Here we compare 10 elemental crystals in terms of their density, product of resistivity and mean free path and Drude plasma energy. The values were computed with r2SCAN+rVV10, using the unnamed plane-wave code.

| crystal | structure | density (g/cm³) | resistivity × mean free path (×10⁻¹⁶ Ω m²) | Drude plasma energy (eV) |
|---|---|---|---|---|
| Ag | fcc | 10.59 | 8.41 | 9.407 |
| Cu | R-3m | 9.34 | 6.79 | 8.927 |
| Cu | fcc | 9.34 | 6.52 | 9.300 |
| Pd | P6_3/mmc | 11.99 | 4.82 | 5.880 |
| Pd | R-3m | 11.98 | 4.75 | 6.171 |
| Pd | fcc | 12.00 | 4.40 | 7.404 |
| Rh | bcc | 12.07 | 4.13 | 8.935 |
| Rh | P6_3/mmc | 12.56 | 4.00 | 8.339 |
| Rh | hcp | 12.53 | 3.67 | 8.539 |
| Rh | fcc | 12.58 | 3.22 | 10.418 |

On the whole, the product of resistivity and mean free path is smaller in crystals whose density is higher, although not in every case. A counterexample is provided by Ag and Cu (fcc). With a density of 10.59 g/cm³, Ag lies above Cu (fcc) at 9.34 g/cm³, but its product of resistivity and mean free path, at 8.41 ×10⁻¹⁶ Ω m², is larger than the 6.52 ×10⁻¹⁶ Ω m² found for Cu (fcc). A useful split is between the 4 crystals that contain rhodium and the others. The mean density is 12.44 g/cm³ for the former and 10.87 g/cm³ for the latter.